A comparison of Debye temperature, density of states near the Fermi level, lattice parameter c and Young's modulus across crystals of space group P4/mmm that contain tellurium

This table summarizes calculated values of Debye temperature, density of states near the Fermi level, lattice parameter c and Young's modulus for 6 crystals of space group P4/mmm that contain tellurium. Each value comes from PBE, as implemented in the unnamed code.

```
crystal     elastic Debye temperature (K)  DOS within 0.2 eV of the Fermi level (states/eV per atom)   c (Å)  Young's modulus (GPa)
MnCdTe2                            209.81                                                       0.30  6.0176                  60.53
NaSc2AgTe4                         226.74                                                       0.27  5.9433                  61.28
NaSc2CuTe4                         241.93                                                       0.28  5.8726                  66.00
NaSc2HgTe4                         205.90                                                       0.33  6.1347                  56.49
MgZnTe2                            219.32                                                       0.36  5.9113                  55.36
In2TeSe                            199.05                                                       0.45  6.1564                  54.95
```

Crystals with a higher density of states near the Fermi level tend to have a lower Young's modulus. An example of an exception is provided by NaSc2CuTe4 and NaSc2AgTe4. The density of states near the Fermi level is higher for NaSc2CuTe4 (0.28 states/eV per atom) than for NaSc2AgTe4 (0.27 states/eV per atom), but the Young's modulus is higher for NaSc2CuTe4, at 66.00 GPa against 61.28 GPa.

Among these crystals, NaSc2CuTe4 has the highest Young's modulus, at 66.00 GPa, while In2TeSe has the lowest, at 54.95 GPa. The mean Young's modulus is 61.26 GPa among the 3 crystals that contain sodium and 56.95 GPa among the remaining ones.